# Calculated surface energy, density of states near the Fermi level and mean nearest-neighbour distance of films that contain tungsten

Calculations with PBEsol in GPAW gave surface energy, density of states near the Fermi level and mean nearest-neighbour distance for 11 films that contain tungsten. The results are listed below.

| crystal | crystal structure | film | surface energy (J/m²) | DOS within 0.2 eV of the Fermi level (states/eV per atom) | mean nearest-neighbour distance (Å) |
|---|---|---|---|---|---|
| Ti2W3(100) | C2/m | 6.4 Å | 3.581 | 1.24 | 2.585 |
| WSi2(101) | I4/mmm | 8.9 Å | 2.434 | 0.44 | 2.551 |
| NbWSi2Ge2(010) | Cm | 8.2 Å | 2.490 | 0.61 | 2.591 |
| W2B(101) | I4/mcm | 9.0 Å | 3.704 | 0.60 | 2.314 |
| W4Mo(0001) | R-3m | 13.7 Å | 3.856 | 0.56 | 2.628 |
| TaW(100) | Cmmm | 4.8 Å | 3.736 | 1.40 | 2.647 |
| VWSi4(010) | Cmmm | 11.7 Å | 2.594 | 0.60 | 2.523 |
| HfW(110) | CsCl type | 9.3 Å | 2.298 | 1.39 | 2.757 |
| TaW3Si8(001) | C2/m | 7.9 Å | 2.564 | 0.52 | 2.537 |
| WMo2(010) | Cmmm | 13.3 Å | 3.340 | 0.70 | 2.663 |
| WGe2(110) | I4/mmm | 7.0 Å | 1.918 | 0.63 | 2.576 |

The density of states near the Fermi level is highest for TaW(100) (1.40 states/eV per atom) and lowest for WSi2(101) (0.44 states/eV per atom). A larger mean nearest-neighbour distance mostly goes with a higher density of states near the Fermi level. WSi2(101) does not follow this. Its mean nearest-neighbour distance is larger than that of W2B(101), 2.551 Å against 2.314 Å. Yet its density of states near the Fermi level is lower: 0.44 states/eV per atom against 0.60 states/eV per atom. W4Mo(0001) and WGe2(110) form a further exception. W4Mo(0001) has the larger mean nearest-neighbour distance (2.628 Å, with 2.576 Å for WGe2(110)). Its density of states near the Fermi level is nevertheless lower (0.56 states/eV per atom, with 0.63 states/eV per atom for WGe2(110)). Compare Ti2W3(100) and WGe2(110). The mean nearest-neighbour distance is 2.585 Å and 2.576 Å, nearly equal. The density of states near the Fermi level is 1.24 states/eV per atom and 0.63 states/eV per atom, clearly different. 4 crystals contain silicon. Their mean density of states near the Fermi level is 0.54 states/eV per atom. For the others it is 0.93 states/eV per atom.